# Formation energy and volume per atom of crystals that contain selenium

The formation energy and volume per atom below are computed values. We got them with MACE-MPA-0 in MACE, for 10 crystals that contain selenium. The mean atomic mass isn't a calculated result. It follows straight from the formula.

| crystal | structure | formation energy (eV/atom) | mean atomic mass (u) | volume per atom (Å³) |
|---|---|---|---|---|
| Ge6TeSe5 | C2/m | -0.1940 | 79.85 | 23.81 |
| GeSe2 | P3_121 | -0.1947 | 76.86 | 27.45 |
| GaInTeSe | P4/mbm | -0.4179 | 97.78 | 29.35 |
| ZnPbSe2 | R-3m | -0.4569 | 107.63 | 24.08 |
| SnPbSe2 | R-3m | -0.5044 | 120.96 | 28.96 |
| CdPbSeS | P3m1 | -0.5056 | 107.66 | 32.67 |
| Al2CdSe4 | spinel | -0.7750 | 68.89 | 23.36 |
| Zn4SeS3 | Amm2 | -0.7842 | 54.58 | 21.07 |
| CaZrAu2Se4 | I-4m2 | -0.8129 | 105.14 | 24.85 |
| Mg4Te2SeS | P4mm | -1.0342 | 57.93 | 23.92 |

Put the volume per atom next to the mean atomic mass. Mostly, when one goes up, so does the other. The trend isn't perfect. Compare GeSe2 with ZnPbSe2. Volume per atom: 27.45 Å³ and 24.08 Å³. Mean atomic mass: 76.86 u and 107.63 u. So GeSe2 has the larger volume per atom, but its mean atomic mass is lower. The volume per atom runs from 21.07 Å³ for Zn4SeS3 up to 32.67 Å³ for CdPbSeS. Compare Ge6TeSe5 and ZnPbSe2. The volume per atom is almost the same, 23.81 Å³ and 24.08 Å³. The mean atomic mass isn't: 79.85 u against 107.63 u. We cannot tell from these calculations whether each crystal can actually be made. Some exist only on paper.